# Results for crystals that contain silicon: volume per atom, basal-plane lattice thermal conductivity at 300 K and formation energy

This table gives the volume per atom, basal-plane lattice thermal conductivity at 300 K and formation energy for 11 crystals that contain silicon. The values come from calculations with PET-OMat-S, done in UPET.

```
crystal          volume per atom (Å³)  basal-plane lattice thermal conductivity at 300 K (W/(m K))  formation energy (eV/atom)
MgSiN2 (R-3m)                   8.595                                                         43.4                       -0.95
SiC (P6_3mc)                   10.492                                                        356.8                       -0.26
SiC (wurtzite)                 10.503                                                        424.2                       -0.26
CdSiP2 (I-42d)                 21.669                                                         12.2                       -0.22
TiSiC2 (R3m)                   11.933                                                        101.8                       -0.07
SiGe3 (P-3m1)                  22.895                                                         38.9                        0.02
SiGe3 (P-4m2)                  22.870                                                         49.0                        0.02
Si3Ge (P3m1)                   21.147                                                         71.7                        0.02
Si7Ge (R3)                     18.786                                                         15.0                        0.16
SiGe2C3 (P3m1)                 11.598                                                        176.8                        0.17
SiGe2Pb3 (P3m1)                32.624                                                          7.5                        0.32
```

As a tendency, the volume per atom is smaller in crystals whose basal-plane lattice thermal conductivity at 300 K is higher. This does not hold for every pair. The tendency fails for TiSiC2 and MgSiN2. Of the two, TiSiC2 has the higher basal-plane lattice thermal conductivity at 300 K, with 101.8 W/(m K) against 43.4 W/(m K). But the volume per atom of TiSiC2 is larger: 11.933 Å³ against 8.595 Å³. The same holds for SiGe3 (P-4m2) and Si7Ge. The basal-plane lattice thermal conductivity at 300 K of SiGe3 (P-4m2) is 49.0 W/(m K), and that of Si7Ge is 15.0 W/(m K). So SiGe3 (P-4m2) has the higher basal-plane lattice thermal conductivity at 300 K. But the volume per atom of SiGe3 (P-4m2) is larger, with 22.870 Å³ against 18.786 Å³.